The volume per atom and density of 10 crystals of two elements were obtained from PBE calculations performed with VASP and are collected in the table. The mean atomic mass was determined from the formula of each crystal, not from the calculations.

| crystal | structure | volume per atom (Å³) | mean atomic mass (u) | density (g/cm³) |
|---|---|---|---|---|
| ZrCu | zinc blende | 24.8 | 77.39 | 5.2 |
| GaSe4 | Im-3m | 24.0 | 77.12 | 5.3 |
| InH | P6/mmm | 16.9 | 57.91 | 5.7 |
| MnO3 | I4/mmm | 8.5 | 25.73 | 5.0 |
| PtP4 | Pm-3m | 20.5 | 63.80 | 5.2 |
| KC2 | I4/mmm | 23.7 | 21.04 | 1.5 |
| Cs4Au | Im-3m | 78.8 | 145.72 | 3.1 |
| NaCu | WC type | 17.8 | 43.27 | 4.0 |
| SiC | Aea2 | 10.6 | 20.05 | 3.2 |
| K3Pd | I4/mmm | 38.8 | 55.93 | 2.4 |

The volume per atom and the mean atomic mass are found to rise together in most cases. Not every pair fits. For KC2 the volume per atom is 23.7 Å³ and the mean atomic mass is 21.04 u. For InH they are 16.9 Å³ and 57.91 u. The mean atomic mass of KC2 is lower, although its volume per atom is larger.

For GaSe4 and KC2, the volume per atom is nearly identical (24.0 Å³ and 23.7 Å³), but the mean atomic mass differs markedly (77.12 u and 21.04 u). The extremes of the volume per atom are given by Cs4Au with 78.8 Å³ at the upper end and by MnO3 with 8.5 Å³ at the lower end.

It is known that PBE usually gives slightly larger volumes than measured, which leads to slightly too low densities.